### Formation energy, shear modulus and volume per atom for a set of crystals that contain titanium

The table below lists the formation energy, shear modulus and volume per atom of 17 crystals that contain titanium, calculated with SevenNet-0 in SevenNet 0.13.0.

| crystal | formation energy (eV/atom) | shear modulus (GPa) | volume per atom (Å³) |
|---|---|---|---|
| Ti6C5N (P-3m1) | -1.0844 | 153 | 10.09 |
| HfTiCN (I-4m2) | -1.4009 | 141 | 11.12 |
| MgTiB4 (Pmmm) | -0.6205 | 112 | 8.90 |
| ZrHfTiN3 (I4mm) | -1.7555 | 110 | 11.30 |
| ZrHfTiN3 (P3m1) | -1.7503 | 107 | 11.21 |
| BaSr2Ti3O9 (P-3m1) | -3.1602 | 98 | 12.56 |
| ZrTi2RuO8 (Immm) | -2.5608 | 71 | 11.44 |
| TiVSi4 (F222) | -0.5320 | 59 | 13.49 |
| TiWSi2Ge2 (F222) | -0.3766 | 56 | 14.76 |
| HfTiNb2Si8 (Cm) | -0.5578 | 45 | 15.33 |
| SrTi2PbO6 (I4mm) | -2.7636 | 41 | 12.95 |
| TiMo2N (P6_3/mmc) | -0.3972 | 41 | 13.14 |
| TiGeN2O (P2_1) | -1.2376 | 36 | 15.72 |
| ZrTiGe2O6 (R3m) | -2.3351 | 28 | 13.83 |
| Zr6TiTe2 (P-62m) | -0.4243 | 26 | 22.40 |
| TiNb3Ru4 (P4/mmm) | -0.3550 | 24 | 15.80 |
| TiGaInAs3 (P3m1) | -0.3014 | 14 | 25.60 |

Volume per atom and shear modulus tend to move in opposite directions here, with some exceptions. Against the tendency, TiWSi2Ge2 shows a larger volume per atom than SrTi2PbO6 (14.76 Å³ vs. 12.95 Å³), while its shear modulus is higher (56 GPa vs. 41 GPa).

Of all entries, Ti6C5N has the highest shear modulus at 153 GPa, while TiGaInAs3 has the lowest at 14 GPa. Of the crystals in the table, 6 contain nitrogen. Their mean shear modulus is 98 GPa, compared with 52 GPa for the remainder.

These results say nothing about whether each crystal can be made. Several of the candidates exist only on paper.